Worked example: bulk modulus and longitudinal speed of sound for crystals of four elements

This exercise uses calculated data for 13 crystals of four elements. The table gives bulk modulus and longitudinal speed of sound, obtained with PBEsol in Quantum ESPRESSO. One column is not a calculated result. The mean atomic mass follows from the formula of each crystal.

| crystal | structure | bulk modulus (GPa) | longitudinal speed of sound (km/s) | mean atomic mass (u) |
|---|---|---|---|---|
| Sr2VAlO6 | Fm-3m | 186 | 8.042 | 35 |
| KLaHf2O6 | P4/mmm | 182 | 6.354 | 63 |
| LiTa2AgO6 | R32 | 167 | 5.606 | 57 |
| Mg4SiSnO8 | F-43m | 158 | 7.921 | 27 |
| ZnWPb2O6 | Fm-3m | 155 | 4.693 | 76 |
| Al2GaSbP2 | Imm2 | 73 | 5.823 | 51 |
| Al4SbAs2P | Pmm2 | 70 | 5.778 | 51 |
| Zn3CdSeS3 | P3m1 | 69 | 4.712 | 60 |
| Ca6SiGeN2 | Fm-3m | 61 | 6.375 | 37 |
| Sn4TeSe2S | Pmmm | 56 | 3.818 | 99 |
| Na2YS2F | Cmmm | 54 | 5.688 | 36 |
| Li2MgZnAs2 | P-4m2 | 54 | 5.261 | 42 |
| MgCd2Te2Se | P3m1 | 42 | 3.442 | 97 |

Look at the column for the longitudinal speed of sound. Its largest entry, 8.042 km/s, is that of Sr2VAlO6. Its smallest entry, 3.442 km/s, is that of MgCd2Te2Se. Next we compare the longitudinal speed of sound with the mean atomic mass. Crystals with a higher longitudinal speed of sound mostly have a lower mean atomic mass. An exception to the trend: KLaHf2O6 has a higher longitudinal speed of sound than Li2MgZnAs2 (6.354 km/s against 5.261 km/s), but a higher mean atomic mass (63 u against 42 u). The mean longitudinal speed of sound depends on the group. It is 3.991 km/s for the 3 crystals that contain selenium. It is 6.154 km/s for those that do not.